**Computed maximum zone-centre phonon frequency without LO shift, lattice parameter a and minimum optical phonon frequency for crystals of space group Pm-3m that contain nitrogen**

For 6 crystals of space group Pm-3m that contain nitrogen, the maximum zone-centre phonon frequency without LO shift, lattice parameter a and minimum optical phonon frequency were calculated with SevenNet-0 using SevenNet. The results are tabulated below. No calculation was needed for the mean atomic mass, which followed from the formula.

| crystal | mean atomic mass (u) | max. phonon at Γ, no LO shift (cm⁻¹) | a (Å) | min. optical phonon at Γ (cm⁻¹) |
|---|---|---|---|---|
| Li3IrN | 45.41 | 806 | 3.87 | 124.57 |
| Ca3PN | 33.04 | 364 | 4.71 | 105.55 |
| V4N | 43.55 | 529 | 3.88 | 102.84 |
| Mg3GaN | 31.33 | 281 | 4.35 | 91.14 |
| Ca3BiN | 68.64 | 273 | 4.92 | 79.35 |
| Sc3TiN4 | 29.85 | 439 | 4.45 | −109.17 |

The lattice parameter a mostly fell as the maximum zone-centre phonon frequency without LO shift rose across the table. Against this, Ca3PN had a higher maximum zone-centre phonon frequency without LO shift than Mg3GaN (364 cm⁻¹ and 281 cm⁻¹), while its lattice parameter a was larger (4.71 Å and 4.35 Å). The lattice parameter a was largest for Ca3BiN, with 4.92 Å, and smallest for Li3IrN, with 3.87 Å. The phonon frequencies were listed in the table, with imaginary frequencies given as negative values. Any such value showed that the structure was unstable in the form computed.